The table covers 9 point defects in crystals that contain tungsten. Its columns give the distance to the site's neighbours and change in volume per atom, computed with r2SCAN in VASP.

```
crystal,crystal structure,defect,mean distance to neighbours (Å),change in volume (%)
W,bcc,12.5% Nb,2.760,1.311
W5Mo3,C2/m,16.7% Re,2.727,-0.349
WSi2,P6_222,16.7% Sn,2.725,8.088
HfTiW4,F-43m,6.25% Nb,2.682,0.449
WP,WC type,25% S,2.458,0.063
WP2,Cmc2_1,"Te-doped, cell of 36 atoms",2.392,1.923
WMo6C7,P-6m2,5.56% V,2.174,-0.505
BaWO4,I4_1/a,"Mo-doped, cell of 24 atoms",1.777,-0.126
WB2,P6_3/mmc,4.17% N,1.605,0.677
```

Knowing the change in volume per atom of a crystal here does not help to guess its distance to the site's neighbours. The largest change in volume per atom belongs to WSi2 with 16.7% Sn, with 8.088 %. The smallest change in volume per atom belongs to WMo6C7 with 5.56% V, with -0.505 %.